This table collects calculated minimum direct gap, electron affinity and ionisation energy for 7 films with (11-20) faces. All values come from r2SCAN+D3(BJ) calculations carried out in GPAW. The crystal structures had previously been relaxed with PBE.

```
crystal,crystal structure,film,minimum direct gap (eV),electron affinity (eV),ionisation energy (eV)
AlH3(11-20),R-3c,4.5 Å,3.64,3.174,6.74
LiGaSe2(11-20),R3m,12.2 Å,1.28,4.572,5.85
ZnCdTe2(11-20),R3m,9.0 Å,1.95,3.617,5.57
InN(11-20),wurtzite,9.0 Å,0.61,4.937,5.49
GaAlAs2(11-20),–,"10 Å, As at the surface",1.40,4.290,5.44
SiC(11-20),wurtzite,"9.3 Å, H-capped",3.28,2.001,5.28
Al2CS(11-20),R3m,10.4 Å,1.28,3.663,4.90
```

Of the crystals listed, AlH3(11-20) has the largest minimum direct gap, at 3.64 eV, and InN(11-20) the smallest, at 0.61 eV. As a rule, though not without exceptions, the crystals whose electron affinity is larger have the smaller minimum direct gap. One exception is AlH3(11-20): its electron affinity of 3.174 eV is larger than the 2.001 eV of SiC(11-20), but its minimum direct gap, 3.64 eV, is larger than that of SiC(11-20), 3.28 eV.